## Crystals that contain antimony, calculated volume per atom, density and density of states near the Fermi level

The following table contains calculated values of the volume per atom, density and density of states near the Fermi level for 19 crystals that contain antimony. The calculations were carried out in GPAW with PBEsol. Unlike the other columns, the mean atomic mass was not calculated but derived from the formula. The calculations do not establish that every crystal listed can be made. Some are hypothetical and exist only on paper.

```
crystal      structure  volume per atom (Å³)  density (g/cm³)  DOS within 0.2 eV of the Fermi level (states/eV per atom)  mean atomic mass (u)
Ti4AlSbC2        P-6m2                 14.10              5.4                                                      0.417                  45.5
Zn3Sb       Cu3Au type                 17.81              7.4                                                      0.331                  79.5
Sc6SnB2Sb       P4/mmm                 19.34              4.6                                                      0.365                  53.2
PbSb            P4/mmm                 30.26              9.0                                                      0.610                 164.5
Cu2Au2BiSb        I4mm                 18.98             12.4                                                      0.415                 142.0
Rh4SbAs           R-3m                 16.55             10.2                                                      0.395                 101.4
CrPtSb2          P-3m1                 20.08             10.1                                                      0.612                 122.6
Sb4N5             I4/m                 14.76              7.0                                                      0.262                  61.9
SbTe3H             R-3                 24.84              6.8                                                      0.475                 101.1
Sc6CdB2Sb       P4/mmm                 19.57              4.5                                                      0.746                  52.6
Ca2HgSb        Heusler                 26.98              6.2                                                      0.753                 100.6
Sc6AlB2Sb       P4/mmm                 19.33              3.8                                                      0.344                  44.0
ZnSbAsO         P4/nmm                 16.68              6.9                                                      0.147                  69.5
GaSb3As4          P3m1                 28.58              5.3                                                      0.333                  91.8
ScMn2Sb2         P-3m1                 21.06              6.3                                                      0.784                  79.7
InGeSbTe4        I-4m2                 29.88              6.5                                                      0.386                 117.1
Ba2Cu2SbP        P-6m2                 25.54              6.0                                                      0.216                  92.4
InCuAuSb          P3m1                 20.27             10.2                                                      0.308                 124.3
SiSnSb2         P4/mmm                 23.29              7.0                                                      0.572                  97.6
```

A higher density tends to go with a higher mean atomic mass in this table. This does not hold for Sb4N5 and Ca2HgSb. The density of Sb4N5 is higher (7.0 g/cm³ against 6.2 g/cm³), but its mean atomic mass is lower (61.9 u against 100.6 u). Ca2HgSb is the less dense of the two although its atoms are heavier. This is explained by the larger volume per atom of Ca2HgSb, 26.98 Å³ against 14.76 Å³ for Sb4N5. Since density is the mean atomic mass divided by the volume per atom, the larger volume outweighs the larger mass. Taken together, the 3 crystals that contain boron give a mean density of 4.3 g/cm³, the remaining ones a mean of 7.7 g/cm³. In this set, the density is highest for Cu2Au2BiSb and lowest for Sc6AlB2Sb, with values of 12.4 g/cm³ and 3.8 g/cm³.